# Density and mean nearest-neighbour distance in crystals that contain magnesium

Listed here are 14 crystals that contain magnesium with their density and mean nearest-neighbour distance, as calculated with MACE-MPA-0 in MACE. The mean atomic mass in the table is not a result of the calculations. It follows directly from the formula.

| crystal | structure | mean atomic mass (u) | density (g/cm³) | mean nearest-neighbour distance (Å) |
|---|---|---|---|---|
| MgWN2 | P6_3/mmc | 59.0 | 9.77 | 2.16 |
| LiMg3Au2 | P-3m1 | 79.0 | 7.28 | 2.80 |
| La2MgGeO6 | R-3 | 47.1 | 6.48 | 2.04 |
| MgHfAl2O6 | R32 | 35.3 | 6.08 | 1.92 |
| Mg2Cu4SiSn | P-3m1 | 56.2 | 5.99 | 2.47 |
| MgZn2CdO4 | Cm | 41.4 | 5.14 | 2.02 |
| Ca2Mg4Bi3As | Cm | 87.9 | 5.06 | 2.90 |
| MgCo2O4 | spinel | 29.5 | 4.89 | 1.96 |
| BaMgGa4 | Pmmm | 73.4 | 4.87 | 2.74 |
| MgAg2GeSe4 | Ama2 | 78.6 | 4.83 | 2.50 |
| MgCu2SiO4 | P-3m1 | 30.4 | 4.65 | 1.86 |
| YMg2VO6 | Cc | 28.4 | 3.67 | 1.91 |
| MgSc2O4 | R3m | 25.5 | 3.39 | 2.04 |
| NaMgP | P6_3mc | 26.1 | 1.74 | 2.61 |

- The largest mean nearest-neighbour distance in the table belongs to Ca2Mg4Bi3As (2.90 Å), the smallest to MgCu2SiO4 (1.86 Å).
- A higher mean atomic mass mostly goes with a larger mean nearest-neighbour distance in this table.
- MgZn2CdO4 has a higher mean atomic mass than NaMgP (41.4 u against 26.1 u), yet its mean nearest-neighbour distance is smaller: 2.02 Å against 2.61 Å.